Films that contain nickel compared by work function, mean nearest-neighbour distance and surface energy

Listed here are 7 films that contain nickel together with their work function, mean nearest-neighbour distance and surface energy, each obtained from an r2SCAN calculation in the unnamed code.

```
crystal          crystal structure    film  work function (eV)  mean nearest-neighbour distance (Å)  surface energy (J/m²)
TiNiGe2(100)                Pmn2_1   7.7 Å               4.419                                 2.45                   1.21
Ni4PdPt2(11-20)                R3m   4.0 Å               4.581                                 2.45                   2.08
NiSi(001)                     Pmmn   9.4 Å               4.614                                 2.34                   2.03
NiPdSi2(100)                Pmn2_1   6.8 Å               4.672                                 2.28                   1.65
NiPdSiGe(010)               Pmn2_1  11.5 Å               4.854                                 2.36                   1.47
Ni3Si(311)              Cu3Au type   4.2 Å               4.904                                 2.24                   2.37
NiAs(11-20)              NiAs type   5.5 Å               4.951                                 2.32                   1.15
```

As a rule, though with exceptions, a crystal whose work function is larger has a smaller mean nearest-neighbour distance. Not every pair follows it, however. For NiPdSiGe(010) the work function is 4.854 eV and for NiSi(001) it is 4.614 eV, so NiPdSiGe(010) has the larger work function, but its mean nearest-neighbour distance of 2.36 Å is larger than the 2.34 Å found for NiSi(001).